**Maximum shift of a host atom and defect formation energy of germanium interstitials**

The maximum shift of a host atom and defect formation energy tabulated here were calculated for 9 germanium interstitials. The calculations used PET-OMat-S and were run in UPET.

| crystal | crystal structure | defect | max. shift of a host atom (Å) | defect formation energy (eV) |
|---|---|---|---|---|
| Si3Ge7C4 | R3m | Ge interstitial, cell of 43 atoms | 2.12 | 1.9 |
| Ca3Al2Ge2 | Immm | Ge interstitial, cell of 36 atoms | 1.25 | 1.0 |
| FeGe | P6/mmm | Ge interstitial, cell of 37 atoms | 1.15 | 1.5 |
| Si3Ge2C | Cm | Ge interstitial, cell of 37 atoms | 0.98 | 2.6 |
| ZnGeO3 | R-3 | Ge interstitial, cell of 41 atoms | 0.62 | 5.6 |
| Zr2SiGeS2 | P-4m2 | Ge interstitial, cell of 25 atoms | 0.39 | 5.9 |
| GeC | wurtzite | Ge interstitial, cell of 49 atoms | 0.18 | 9.0 |
| Si5Ge | I-4m2 | Ge interstitial, cell of 31 atoms | 0.13 | 3.7 |
| Si5Ge3 | Amm2 | Ge interstitial, cell of 33 atoms | 0.12 | 3.4 |

The defect formation energy ranges from 1.0 eV for the Ge interstitial in Ca3Al2Ge2 up to 9.0 eV for the Ge interstitial in GeC. On balance, a larger maximum shift of a host atom goes with a lower defect formation energy in this set. An exception is the Ge interstitial in Zr2SiGeS2 compared with the Ge interstitial in Si5Ge3: although the maximum shift of a host atom of the Ge interstitial in Zr2SiGeS2 is larger (0.39 Å against 0.12 Å), its defect formation energy is higher (5.9 eV against 3.4 eV).

Energies are quoted for neutral defects and refer to atoms being exchanged with the pure elements.